The table below lists the work function, density of states near the Fermi level, surface energy and band gap of 15 films with (110) faces that contain tin, as calculated with PBE in GPAW.

\begin{tabular}{lrrrrrr}
\hline
crystal & crystal structure & film & work function (eV) & DOS within 0.2 eV of the Fermi level (states/eV per atom) & surface energy (J/m²) & band gap (eV) \\
\hline
LaAu2Sn(110) & Heusler & 5.1 Å & 3.6 & 0.8 & 0.778 & 0.000 \\
Sr2SnBiP2(110) & P4mm & 12.6 Å & 3.7 & 0.3 & 0.335 & 0.000 \\
Li2AgSn(110) & Heusler & 6.9 Å & 3.9 & 0.4 & 0.614 & 0.000 \\
CuSn4(110) & Ccce & 8.5 Å & 4.0 & 0.4 & 0.393 & 0.000 \\
LuAuSn(110) & half-Heusler & 11.8 Å & 4.1 & 0.4 & 1.198 & 0.000 \\
InAuSn(110) & C2/m & 10.7 Å & 4.1 & 0.5 & 0.509 & 0.000 \\
PdSn4(110) & Ccce & 8.6 Å & 4.2 & 0.5 & 0.497 & 0.000 \\
MnNi2Sn(110) & Heusler & 4.3 Å & 4.3 & 0.8 & 1.240 & 0.000 \\
NiCuAgSn(110) & F-43m & 8.9 Å & 4.4 & 0.5 & 0.732 & 0.000 \\
VCo2Sn(110) & Heusler & 6.4 Å & 4.5 & 1.2 & 1.596 & 0.000 \\
GaCo2Sn(110) & P4/mmm & 8.6 Å & 4.5 & 0.8 & 0.834 & 0.000 \\
CoRu2Sn(110) & Heusler & 4.4 Å & 4.5 & 1.5 & 1.451 & 0.000 \\
Ni2AuSn(110) & Heusler & 4.4 Å & 4.6 & 0.7 & 0.984 & 0.000 \\
CuSnP2(110) & I-42d & 7.9 Å & 4.9 & 0.5 & 0.689 & 0.000 \\
TiSnTe4(110) & Imma & 8.5 Å & 5.2 & 0.4 & 0.151 & 0.000 \\
\hline
\end{tabular}

The two properties tend to move together: where the density of states near the Fermi level is higher, the surface energy is usually higher too. The comparison between InAuSn(110) and LuAuSn(110) departs from this pattern, since InAuSn(110) has the higher density of states near the Fermi level, 0.5 states/eV per atom against 0.4 states/eV per atom, while its surface energy is lower, 0.509 J/m² against 1.198 J/m². The comparison of LaAu2Sn(110) with Ni2AuSn(110) gives another exception. Although the density of states near the Fermi level of LaAu2Sn(110) is higher at 0.8 states/eV per atom, against 0.7 states/eV per atom for Ni2AuSn(110), its surface energy of 0.778 J/m² is lower than the 0.984 J/m² found for Ni2AuSn(110). A mean surface energy of 1.294 J/m² is found for the 3 crystals that contain cobalt, and one of 0.677 J/m² for the remaining crystals.